## Calculated distance to the site's neighbours and change in volume per atom of point defects in crystals that contain nitrogen

Calculated values of distance to the site's neighbours and change in volume per atom are given below for 11 point defects in crystals that contain nitrogen. All calculations were performed with GFN1-xTB in tblite.

| crystal | crystal structure | defect | mean distance to neighbours (Å) | change in volume (%) |
|---|---|---|---|---|
| B2AsN | C2/m | 25% O, +3% biaxial strain in the (010) plane | 1.585 | 0.87 |
| BN | Cmc2_1 | C-doped, +1.6% biaxial strain in the (11-20) plane, cell of 32 atoms | 1.589 | 0.27 |
| B3PN2 | P3m1 | Ge-doped, cell of 24 atoms | 1.967 | 1.61 |
| TiN | rock salt | 25% O | 2.105 | 1.81 |
| Ti2N | I4_1/amd | 25% C | 2.123 | 1.05 |
| HfTi4N5 | R-3m | 5% O | 2.167 | 0.23 |
| Ti4CN3 | Pm-3m | S-doped, cell of 32 atoms | 2.297 | 3.96 |
| Ti2CN | P4/mmm | P-doped, cell of 32 atoms | 2.307 | 3.83 |
| Ti6C5N | C2/m | S-doped, cell of 36 atoms | 2.327 | 2.96 |
| Ti6CN5 | C2/m | P-doped, cell of 24 atoms | 2.330 | 5.55 |
| HfTi5N6 | P2/m | 10% Pb | 2.397 | 4.55 |

Where the distance to the site's neighbours is larger, the change in volume per atom is usually larger too. One exception is given by HfTi4N5 with 5% O and Ge-doped B3PN2, with values of distance to the site's neighbours of 2.167 Å and 1.967 Å and values of change in volume per atom of 0.23 % and 1.61 %. Here the crystal with the larger distance to the site's neighbours, HfTi4N5 with 5% O, has the smaller change in volume per atom. Among the listed crystals, 3 contain boron. Their mean distance to the site's neighbours is 1.714 Å, compared with 2.257 Å for the rest.